Crystals that contain manganese: net spin moment per atom, Fermi velocity and degree of spin polarisation near the Fermi level

For 8 crystals that contain manganese, the net spin moment per atom, Fermi velocity and degree of spin polarisation near the Fermi level below were calculated with AM05 using VASP 6.6.1. Structures had been relaxed with PBE before these calculations.

| crystal | structure | net moment per atom (μB) | mean Fermi velocity (×10⁵ m/s) | degree of spin polarisation (%) |
|---|---|---|---|---|
| MnCrP2 | P-3m1 | 0.3 | 2.773 | 5.1 |
| MnGaNi2 | I4/mmm | 1.0 | 4.184 | 5.9 |
| MnInNi2 | Heusler | 1.1 | 4.643 | 33.7 |
| MnCrAs2 | P-3m1 | 1.3 | 3.399 | 8.3 |
| MnFeNi2 | C2/m | 1.4 | 2.132 | 7.2 |
| MnCrSb2 | P-3m1 | 1.4 | 4.191 | 6.8 |
| Mn2ZnPd | P4/mmm | 1.9 | 4.144 | 42.9 |
| MnPd | R-3m | 2.1 | 4.818 | 55.4 |

The highest degree of spin polarisation near the Fermi level belongs to MnPd (55.4 %), the lowest degree of spin polarisation near the Fermi level to MnCrP2 (5.1 %). Net spin moment per atom and degree of spin polarisation near the Fermi level tend to rise together: a larger net spin moment per atom mostly means a higher degree of spin polarisation near the Fermi level. The tendency fails for MnCrSb2 compared with MnInNi2: net spin moment per atom 1.4 μB against 1.1 μB, yet degree of spin polarisation near the Fermi level 6.8 % against 33.7 %, so its degree of spin polarisation near the Fermi level is lower despite its larger net spin moment per atom. Of the crystals, 3 contain chromium. Their mean degree of spin polarisation near the Fermi level is 6.7 %, against 29.0 % for the rest.